**Calculated minimum optical phonon frequency and volume per atom for crystals that contain selenium**

For 10 crystals that contain selenium I calculated the minimum optical phonon frequency and volume per atom with SevenNet-l3i5, using SevenNet, and collected the results below.

| crystal | structure | min. optical phonon at Γ (cm⁻¹) | volume per atom (Å³) |
|---|---|---|---|
| RuSe2 | Pa-3 | 83.36 | 18.062 |
| Mg2GeSnSe6 | R3 | 55.28 | 24.363 |
| MgZn2SeS2 | P3m1 | 52.59 | 22.317 |
| TaNb3Se8 | P2/m | 50.44 | 22.476 |
| CsGaTeSe | Pmm2 | 31.38 | 40.671 |
| K5AgSe3 | P-62m | 28.36 | 37.094 |
| Zn3Te2Se | P6_3mc | 25.36 | 27.699 |
| Mn4Hg2TeSe5 | P3m1 | 16.75 | 28.504 |
| ZrHf2TiSe8 | I-4 | -36.01 | 23.872 |
| CaSeO4 | F-43m | -243.06 | 17.151 |

Sorting by volume per atom tells little about minimum optical phonon frequency. The two look unrelated in this set. Phonon frequencies are listed below. The negative ones are imaginary frequencies, which means this form of the structure is not stable. These results don't show whether each crystal can be made. Some have only been described on paper.